**Calculated volume per atom and formation energy of crystals of space group P3m1**

This table collects calculated volume per atom and formation energy for 9 crystals of space group P3m1, obtained with WC in SIESTA.

```
crystal      volume per atom (Å³)  formation energy (eV/atom)
AlNiCu                     11.955                      -0.224
MgNiCu                     12.944                       0.155
GaAgO2                     13.431                      -0.950
Zn3SeS2                    20.713                      -0.729
Mn2Zn2Te3Se                22.241                      -0.129
Cd2SeS                     26.633                      -0.596
NaLiTe2                    28.419                      -0.672
Zn3Hg3Te5Se                29.946                      -0.204
In3Sb2P                    31.972                      -0.072
```

No clear trend links the formation energy to the volume per atom here. The values of formation energy span from 0.155 eV/atom for MgNiCu down to -0.950 eV/atom for GaAgO2.